Calculated ionisation energy and mean nearest-neighbour distance for films with (001) faces that contain oxygen

Below are the ionisation energy and mean nearest-neighbour distance of 7 films with (001) faces that contain oxygen, all computed with PBEsol using Quantum ESPRESSO.

\begin{tabular}{lrrrr}
\hline
crystal & crystal structure & film & ionisation energy (eV) & mean nearest-neighbour distance (Å) \\
\hline
Ba2HfO4(001) & I4/mmm & 20.0 Å & 3.8 & 2.26 \\
HfTiO4(001) & P2/c & 7.6 Å & 6.1 & 1.94 \\
Zn3W3Se4O8(001) & – & 7 Å, Se at the surface & 4.8 & 2.00 \\
GeO2(001) & P4\_12\_12 & 9.0 Å & 8.0 & 1.72 \\
Si3GeO8(001) & Immm & 9.1 Å & 7.5 & 1.75 \\
TiO2(001) & Pbcn & 7.3 Å & 6.7 & 1.85 \\
KTcO4(001) & I4\_1/a & 6.3 Å & 7.6 & 1.89 \\
\hline
\end{tabular}

Ionisation energy and mean nearest-neighbour distance mostly run opposite: a higher ionisation energy usually comes with a smaller mean nearest-neighbour distance. KTcO4(001) goes against this: its ionisation energy is higher than that of Si3GeO8(001) (7.6 eV against 7.5 eV), yet its mean nearest-neighbour distance is larger (1.89 Å against 1.75 Å).